## Change in volume per atom, maximum gap near the Fermi level and distance to the site's neighbours for a set of point defects in crystals that contain nitrogen

The following table collects calculated values of the change in volume per atom, maximum gap near the Fermi level and distance to the site's neighbours for 15 point defects in crystals that contain nitrogen. Each value was obtained with r2SCAN+rVV10, as implemented in the unnamed plane-wave code.

```
crystal     crystal structure                      defect  change in volume (%)  max. gap near the Fermi level (eV)  mean distance to neighbours (Å)
SrTaNO2                  C2/m  La-doped, cell of 40 atoms                -0.164                               1.656                             2.81
Mg3N2                P6_3/mmc   P-doped, cell of 70 atoms                 1.978                               1.926                             2.47
YScGaN3                  P3m1  Ca-doped, cell of 24 atoms                 2.257                               1.288                             2.37
TaNO                   P2_1/c                     4.17% P                 1.643                               1.621                             2.36
Al2PN                     R3m                     6.25% O                 1.051                               0.376                             2.32
YSc4AlN6                   C2                     4.17% C                 0.531                               0.473                             2.27
GaN               zinc blende  As-doped, cell of 54 atoms                 2.943                               1.457                             2.23
ZnGaNO                 Pca2_1   P-doped, cell of 32 atoms                 3.865                               1.512                             2.23
AlGa2In3N6               P3m1  Sn-doped, cell of 36 atoms                 1.815                               0.284                             2.10
Ga3InN4                P6_3mc  Al-doped, cell of 32 atoms                -0.518                               1.649                             1.91
Si2N2O                 Cmc2_1  Co-doped, cell of 40 atoms                 1.505                               3.139                             1.83
Ga5InN6                  P3m1  Si-doped, cell of 36 atoms                -0.386                               0.692                             1.79
BN                   P6_3/mmc                    3.12% Ga                 2.678                               4.309                             1.78
CdSiN2                 Pna2_1   O-doped, cell of 32 atoms                 0.993                               1.648                             1.74
Mg3BN3               P6_3/mmc  Ga-doped, cell of 56 atoms                 1.529                               1.561                             1.73
```

There is no discernible relation between the distance to the site's neighbours and the change in volume per atom in these data. The distance to the site's neighbours ranges from 1.73 Å for Ga-doped Mg3BN3 to 2.81 Å for La-doped SrTaNO2.